The table lists the minimum direct gaps of 8 crystals with the spinel structure, calculated with LAK in VASP. The geometries come from an earlier relaxation with PBEsol. The mean atomic mass in the table is not a result of the calculations. It follows directly from the chemical formula.

<table>
<tr><th>crystal</th><th>minimum direct gap (eV)</th><th>mean atomic mass (u)</th></tr>
<tr><td>ZnAl2O4</td><td>4.998</td><td>26</td></tr>
<tr><td>ZnIn2O4</td><td>2.175</td><td>51</td></tr>
<tr><td>ZnGa2O4</td><td>3.622</td><td>38</td></tr>
<tr><td>MnGa2O4</td><td>2.009</td><td>37</td></tr>
<tr><td>Mg2SiO4</td><td>6.174</td><td>20</td></tr>
<tr><td>MgSc2S4</td><td>2.271</td><td>35</td></tr>
<tr><td>Lu2ZnS4</td><td>1.510</td><td>78</td></tr>
<tr><td>Lu2HgS4</td><td>1.035</td><td>97</td></tr>
</table>

Across the table, the minimum direct gap spans from 1.035 eV for Lu2HgS4 up to 6.174 eV for Mg2SiO4. Crystals with a higher mean atomic mass tend to have a smaller minimum direct gap. A departure from this pattern appears for ZnIn2O4 and MnGa2O4. The mean atomic mass is higher for ZnIn2O4 (51 u) than for MnGa2O4 (37 u), yet the minimum direct gap is larger for ZnIn2O4 (2.175 eV) than for MnGa2O4 (2.009 eV).